### Films with (001) faces: computed work function, density of states near the Fermi level and net spin moment per atom

Calculations with r2SCAN+rVV10 in VASP were carried out for 8 films with (001) faces, and the resulting work function, density of states near the Fermi level and net spin moment per atom are collected in the table. Prior to these calculations, the geometries were relaxed using another method, PBEsol.

```
crystal	crystal structure	film	work function (eV)	DOS within 0.2 eV of the Fermi level (states/eV per atom)	net moment per atom (μB)
VPt4Si2Ge(001)	–	7 Å, V at the surface	4.70	0.47	0.28
Cr5S4O6(001)	–	7 Å, S at the surface	5.78	0.28	0.67
Cr5Se4O6(001)	–	7 Å, Se at the surface	5.13	0.41	0.75
LaMnSi2(001)	Cmcm	4.0 Å	3.47	0.44	0.96
FeRu(001)	Fd-3m	3.7 Å	4.69	1.18	1.73
Fe3NiPd(001)	–	13 Å, Pd at the surface	4.54	0.61	1.91
Fe3Ni2(001)	–	13 Å, Ni at the surface	4.42	0.75	1.96
Fe4Co(001)	I4/mmm	14.1 Å	3.85	0.69	2.57
```

On the whole, net spin moment per atom increases along with density of states near the Fermi level: where the density of states near the Fermi level is higher, the net spin moment per atom is usually larger too. An exception is found for VPt4Si2Ge(001) and Cr5Se4O6(001): VPt4Si2Ge(001) has the higher density of states near the Fermi level of the two (0.47 states/eV per atom against 0.41 states/eV per atom), yet its net spin moment per atom is smaller (0.28 μB against 0.75 μB).